**Calculated band gaps of crystals of three elements**

The table lists the calculated band gaps of 13 crystals of three elements, obtained with PBE0@PBE in GPAW 26.7.0. Before these calculations, the structures were relaxed with PBE+D3(BJ). Mean atomic mass is fixed by the formula and needs no calculation.

| crystal | structure | mean atomic mass (u) | band gap (eV) |
|---|---|---|---|
| Mg2PCl | R3m | 29 | 1.73 |
| MgGeO2 | P4mm | 32 | 2.88 |
| GaBP2 | R3m | 36 | 1.68 |
| Al4Se3S3 | P2/m | 44 | 1.96 |
| ZnSnO2 | P2_1/m | 54 | 2.39 |
| WMo3S8 | P-6m2 | 61 | 1.92 |
| Mo2Se3S | C2/m | 77 | 1.79 |
| Hf4SeS7 | P3m1 | 85 | 1.91 |
| MoTeS | Cm | 85 | 1.73 |
| W4SeS7 | P3m1 | 87 | 1.85 |
| Hf5Se3S7 | P3m1 | 90 | 1.43 |
| WSeS | Pm | 98 | 1.90 |
| W4Se7S | P3m1 | 110 | 1.80 |

Here band gap gives no clear indication of mean atomic mass. The band gap ranges from 1.43 eV for Hf5Se3S7 to 2.88 eV for MgGeO2.